### Calculated Young's modulus, Poisson's ratio and mean nearest-neighbour distance of crystals of two elements

For 10 crystals of two elements, I ran MACE-MPA-0 calculations in MACE 0.3.16 and collected the Young's modulus, Poisson's ratio and mean nearest-neighbour distance in the table below.

| crystal | structure | Young's modulus (GPa) | Poisson's ratio | mean nearest-neighbour distance (Å) |
|---|---|---|---|---|
| Ge5C3 | P-43m | 161.9 | 0.35 | 2.09 |
| Mo3Sb2 | R-3m | 83.4 | 0.35 | 2.73 |
| ZnNi3 | Cu3Au type | 177.7 | 0.32 | 2.53 |
| CaAl2 | cubic Laves | 99.1 | 0.21 | 2.98 |
| Zr3Al | Cu3Au type | 127.3 | 0.31 | 3.10 |
| Si9Sn5 | R3m | 73.7 | 0.33 | 2.50 |
| VGa2 | P6_222 | 116.3 | 0.34 | 2.60 |
| InP | rock salt | 95.5 | 0.30 | 2.76 |
| Pt2B | P4/mmm | 175.2 | 0.39 | 2.33 |
| Rh3Mo | Cu3Au type | 421.3 | 0.26 | 2.73 |

The extremes of the mean nearest-neighbour distance are Zr3Al at 3.10 Å and Ge5C3 at 2.09 Å. There is a tendency for the mean nearest-neighbour distance to be smaller where the Poisson's ratio is higher.

Compare Mo3Sb2 with ZnNi3: at 0.35 against 0.32, the Poisson's ratio of Mo3Sb2 is higher, while its mean nearest-neighbour distance of 2.73 Å is larger than the 2.53 Å of ZnNi3. The trend also fails for Zr3Al and Rh3Mo. For Zr3Al the Poisson's ratio is 0.31, against 0.26 for Rh3Mo, so its Poisson's ratio is higher. Its mean nearest-neighbour distance, however, is larger: 3.10 Å compared with 2.73 Å.